## How crystals of space group I4/mcm that contain tellurium differ in band gaps

Here are 7 crystals of space group I4/mcm that contain tellurium, with their band gaps as calculated with PBEsol using FLEUR MaX-R8.1. Before these calculations, the crystal structures had been relaxed with PBE. The mean atomic mass is not a result of the calculations. It follows directly from the chemical formula.

\begin{tabular}{lrr}
\hline
crystal & band gap (eV) & mean atomic mass (u) \\
\hline
NaInTe2 & 0.581 & 98 \\
KInTe2 & 0.958 & 102 \\
InTlTe2 & 0.519 & 144 \\
InTe & 0.000 & 121 \\
GaTlTe2 & 0.518 & 132 \\
RbInTe2 & 1.084 & 114 \\
LiInTe2 & 0.406 & 94 \\
\hline
\end{tabular}

Looking at band gap alone, RbInTe2 leads with 1.084 eV, and InTe trails with 0.000 eV. As for mean atomic mass and band gap, the table gives no sign that one tracks the other. Band gaps calculated with PBEsol usually come out smaller than measured ones.